**Crystals of space group Fmmm: mean nearest-neighbour distance, net spin moment per atom and formation energy**

The mean nearest-neighbour distance, net spin moment per atom and formation energy shown for the following 11 crystals of space group Fmmm were obtained by calculation, with PBEsol as the method and the unnamed code as the code.

| crystal | mean nearest-neighbour distance (Å) | net moment per atom (μB) | formation energy (eV/atom) |
|---|---|---|---|
| Nd2MnO4 | 2.099 | 0.0 | −2.7589 |
| Nd2CoO4 | 2.066 | 0.0 | −2.5787 |
| Nd2PtO4 | 2.030 | 0.0 | −2.1048 |
| NbMnB | 2.288 | 0.3 | −0.2615 |
| Al2Co3Ag3 | 2.650 | 0.3 | 0.0742 |
| HfTi3Mn4 | 2.570 | 0.3 | −0.2115 |
| Mn3CuO4 | 1.921 | 1.3 | −1.1966 |
| Fe2Co3Pd3 | 2.591 | 1.5 | 0.0355 |
| FeNi | 2.448 | 1.6 | −0.0155 |
| Mn2Fe3Pd7 | 2.652 | 1.6 | −0.0427 |
| Fe2Co | 2.416 | 2.2 | 0.0099 |

Among these crystals, Mn2Fe3Pd7 has the largest mean nearest-neighbour distance (2.652 Å) and Mn3CuO4 the smallest (1.921 Å). On the whole, the formation energy and the mean nearest-neighbour distance rise together: a higher formation energy mostly goes with a larger mean nearest-neighbour distance. One exception is Mn3CuO4. Its formation energy of −1.1966 eV/atom is higher than the −2.7589 eV/atom of Nd2MnO4, but its mean nearest-neighbour distance, 1.921 Å, is smaller than that of Nd2MnO4, 2.099 Å.